Calculated band gaps of crystals that contain oxygen

Calculations with vdW-DF-C09 in SIESTA provide the band gaps of 15 crystals that contain oxygen, which are set out in the table below. The calculations start from crystal structures that had already been relaxed with rev-vdW-DF2. Whereas the other quantities were calculated, the mean atomic mass is obtained directly from the formula of each crystal.

```
crystal           band gap (eV)  mean atomic mass (u)
Ba2TaBiO6 (Pmm2)           1.84                 76.06
Sr2TaBiO6 (Pmm2)           1.74                 66.12
HfMnBr2O2 (Pmm2)           1.68                 70.87
Ca2TaBiO6 (Pmm2)           1.54                 56.61
TaSn2BiO6 (Pmm2)           1.52                 72.33
WMoO6 (Pmc2_1)             1.25                 46.97
MgGeO2 (Amm2)              1.02                 32.23
MgPbO2 (Amm2)              0.70                 65.88
AlFeBi2O6 (Pmm2)           0.58                 59.68
MgSnO2 (Amm2)              0.51                 43.75
BiFeO3 (P4mm)              0.44                 62.56
MgCuO2 (Amm2)              0.00                 29.96
La2AlFeO6 (Pmmm)           0.00                 45.66
Ti2AlFeO6 (Pmm2)           0.00                 27.46
AlFeAs2O6 (Pmm2)           0.00                 32.87
```

The series Ca2TaBiO6 1.54 eV, Sr2TaBiO6 1.74 eV, Ba2TaBiO6 1.84 eV replaces one element by its heavier counterparts in the same group, and with each replacement the band gap increases. In most cases, a crystal whose band gap is larger than that of another also has the higher mean atomic mass of the two, though some pairs depart from this pattern. The comparison between MgGeO2 and BiFeO3 does not fit this picture. The band gap of MgGeO2 is 1.02 eV, larger than the 0.44 eV of BiFeO3, but the mean atomic mass of MgGeO2 is lower, at 32.23 u compared with 62.56 u. For the 4 crystals that contain tantalum, the band gap averages 1.66 eV, whereas for the remaining crystals it averages 0.56 eV.

The calculations do not indicate whether every crystal listed here can be made, and some of them are so far known only on paper.